Calculated mean nearest-neighbour distances of crystals of space group Imma

The mean nearest-neighbour distances of 8 crystals of space group Imma were calculated with PET-OMat-S by means of UPET. The values are reported in the table below. The mean atomic mass is included for comparison. It is obtained from the formula rather than from the calculations.

| crystal | mean nearest-neighbour distance (Å) | mean atomic mass (u) |
|---|---|---|
| CdPb3Te4 | 3.1265 | 155.6 |
| TiSnSe4 | 2.6166 | 80.4 |
| VIr2W | 2.5819 | 154.8 |
| FeCo | 2.4464 | 57.4 |
| SrZrO3 | 2.1920 | 45.4 |
| Sc2AlInN4 | 2.1819 | 36.0 |
| Cd2SnO4 | 2.1459 | 58.2 |
| InGaZnO4 | 2.0513 | 44.8 |

The mean nearest-neighbour distance ranges from 2.0513 Å for InGaZnO4 to 3.1265 Å for CdPb3Te4. The mean nearest-neighbour distance and the mean atomic mass are broadly related in the same sense, a larger mean nearest-neighbour distance usually going with a higher mean atomic mass. Comparison of SrZrO3 with Cd2SnO4 shows a departure from this pattern. The mean nearest-neighbour distance of SrZrO3 is larger (2.1920 Å compared with 2.1459 Å), whereas its mean atomic mass is lower (45.4 u compared with 58.2 u).